Oxygen vacancies: outward shift of the neighbours, defect formation energy and maximum shift of a host atom

MACE 0.3.16 calculations at the MACE-MPA-0 level gave the outward shift of the neighbours, defect formation energy and maximum shift of a host atom of 7 oxygen vacancies shown in the table.

```
crystal    crystal structure                                               defect  mean outward shift of neighbours (Å)  defect formation energy (eV)  max. shift of a host atom (Å)
SiO2                      P1            O vacancy (site 1 of 8), cell of 23 atoms                                  -0.2                           1.7                          0.320
MgZn3O4                 P3m1            O vacancy (site 4 of 8), cell of 47 atoms                                  -0.1                           5.9                          0.315
Ga3InO6                   Cm            O vacancy (site 4 of 6), cell of 29 atoms                                   0.0                           4.8                          0.279
TiO2                    C2/m            O vacancy (site 2 of 4), cell of 35 atoms                                   0.1                          -0.1                          0.233
ZrHfO4                  Pmmn            O vacancy (site 2 of 4), cell of 47 atoms                                   0.2                           4.3                          0.224
SiGeSn2O8               Immm  O vacancy (next to 1 Si and 2 Sn), cell of 23 atoms                                   0.0                           4.2                          0.198
CaIrO3                  Cmcm            O vacancy (5-fold site), cell of 29 atoms                                  -0.1                           3.5                          0.143
```

The defect formation energy is highest for the O vacancy in MgZn3O4 (5.9 eV) and lowest for the O vacancy in TiO2 (-0.1 eV). No clear relation between the defect formation energy and the maximum shift of a host atom can be seen in this table.

The defects are neutral, and their energies are for atoms exchanged with the pure elements.